Formation energy, longitudinal speed of sound and mean nearest-neighbour distance in a set of crystals that contain bromine

Using MACE 0.3.16 with MACE-MPA-0, the formation energy, longitudinal speed of sound and mean nearest-neighbour distance of 14 crystals that contain bromine were calculated, and they are listed in the following table. The mean atomic mass is taken from the formula, so it is not an output of the calculations.

```
crystal,mean atomic mass (u),formation energy (eV/atom),longitudinal speed of sound (km/s),mean nearest-neighbour distance (Å)
Ta4PBr (P4mm),139.11,-0.30,2.98,2.73
CsTlI2Br (P4/mmm),134.20,-1.10,2.17,3.31
Cs2Cd2I5Br (I4/mmm),120.50,-1.15,2.59,3.21
CsPbBr3 (cubic perovskite),115.96,-1.46,2.67,3.26
La2Te2BrCl (Pmc2_1),108.06,-1.98,3.86,3.14
CsPbBrCl2 (P4/mmm),98.18,-1.58,2.84,3.14
YCdBrO2 (P2_1/m),62.64,-2.26,3.73,2.33
Mg2SnPBr3 (P4/mmm),62.57,-0.87,3.91,2.83
RbScPBr (R3m),60.33,-1.28,4.10,2.89
Sc2PBr3 (P4/mmm),60.10,-1.40,4.93,2.66
Na3LiBr4 (P-43m),49.44,-1.65,2.69,2.70
Li4IBr3 (Pm-3m),49.30,-1.56,3.36,2.84
NaScPBr (R3m),44.71,-1.31,4.53,2.75
Li6BrClO2 (P4/mmm),18.90,-1.84,6.61,2.13
```

The highest longitudinal speed of sound belongs to Li6BrClO2, at 6.61 km/s, while CsTlI2Br has the lowest, at 2.17 km/s. The mean atomic mass and the longitudinal speed of sound tend to move in opposite directions: a higher mean atomic mass usually goes with a lower longitudinal speed of sound. La2Te2BrCl goes against this tendency: its mean atomic mass is higher than that of Na3LiBr4 (108.06 u against 49.44 u), yet its longitudinal speed of sound is higher (3.86 km/s against 2.69 km/s). The comparison of Ta4PBr and CsPbBr3 gives one more exception. For Ta4PBr, the mean atomic mass is 139.11 u and the longitudinal speed of sound is 2.98 km/s, while for CsPbBr3 they are 115.96 u and 2.67 km/s, so here the higher mean atomic mass comes with a longitudinal speed of sound that is higher. Grouping the crystals shows that the 4 which contain caesium reach a mean longitudinal speed of sound of 2.57 km/s, against 4.07 km/s for the others.